### Crystals of space group P-4m2 that contain arsenic: elastic constant C12, density and Young's modulus

Here 11 crystals of space group P-4m2 that contain arsenic are compared by their elastic constant C12, density and Young's modulus, each value calculated with PBEsol as implemented in Quantum ESPRESSO 7.5.

\begin{tabular}{lrrr}
\hline
crystal & C12 (GPa) & density (g/cm³) & Young's modulus (GPa) \\
\hline
B2AsP & 27 & 4.21 & 329.9 \\
B2BiAs & 21 & 7.60 & 204.6 \\
GaBAs2 & 29 & 5.38 & 163.6 \\
Al4AsP3 & 35 & 2.72 & 113.0 \\
Al2AsP & 33 & 3.07 & 108.7 \\
Al4As3P & 31 & 3.40 & 104.7 \\
GaAl3As4 & 29 & 4.09 & 102.0 \\
Al3GaSb2As2 & 26 & 4.39 & 86.7 \\
Al2SbAs & 26 & 4.02 & 85.1 \\
Al4Sb3As & 25 & 4.14 & 79.0 \\
Al4Bi3As & 24 & 5.70 & 63.3 \\
\hline
\end{tabular}

Density and elastic constant C12 tend to move in opposite directions here, a higher density mostly coming with a lower elastic constant C12. GaBAs2 runs against this trend. Its density is higher than that of Al2SbAs (5.38 g/cm³ against 4.02 g/cm³), yet its elastic constant C12 is higher (29 GPa against 26 GPa).

Reading down the column, Al4AsP3 has the highest elastic constant C12, 35 GPa, and B2BiAs the lowest, 21 GPa. The 4 crystals that contain phosphorus have a mean elastic constant C12 of 32 GPa. The others average 26 GPa.